Calculated longitudinal speed of sound, transverse speed of sound, volume per atom and shear modulus of crystals that contain germanium

For 11 crystals that contain germanium, the longitudinal speed of sound, transverse speed of sound, volume per atom and shear modulus were calculated with PW91 in VASP and are given in the table. PW91 usually gives volumes slightly larger than measured, and so densities slightly too low.

| crystal | structure | longitudinal speed of sound (km/s) | transverse speed of sound (km/s) | volume per atom (Å³) | shear modulus (GPa) |
|---|---|---|---|---|---|
| SiGeO4 | Cmmm | 9.5 | 5.6 | 8.9 | 158.93 |
| Ni3Ge | Cu3Au type | 5.8 | 3.0 | 11.5 | 82.64 |
| SiGe | NiAs type | 4.8 | 2.4 | 18.6 | 25.93 |
| ZrPtGe | half-Heusler | 4.7 | 2.4 | 20.0 | 58.57 |
| GeS | rock salt | 5.5 | 3.3 | 20.1 | 48.43 |
| SiGe | wurtzite | 6.2 | 3.8 | 22.1 | 53.48 |
| GeSe | rock salt | 4.6 | 2.8 | 22.8 | 44.44 |
| Si7Ge8Sn | P-4m2 | 5.8 | 3.5 | 23.0 | 50.91 |
| SiGe5 | P-3m1 | 5.1 | 3.1 | 23.5 | 45.42 |
| GeSe | R3m | 3.6 | 2.2 | 23.7 | 24.90 |
| GeTe | R3m | 3.3 | 2.0 | 28.2 | 23.76 |

Of all entries, GeTe has the largest volume per atom, at 28.2 Å³, and SiGeO4 the smallest, at 8.9 Å³. On the whole, as volume per atom rises, shear modulus falls, with some departures. The tendency fails for Si7Ge8Sn and SiGe (NiAs type). Although Si7Ge8Sn has the larger volume per atom (23.0 Å³ against 18.6 Å³), its shear modulus is higher (50.91 GPa against 25.93 GPa).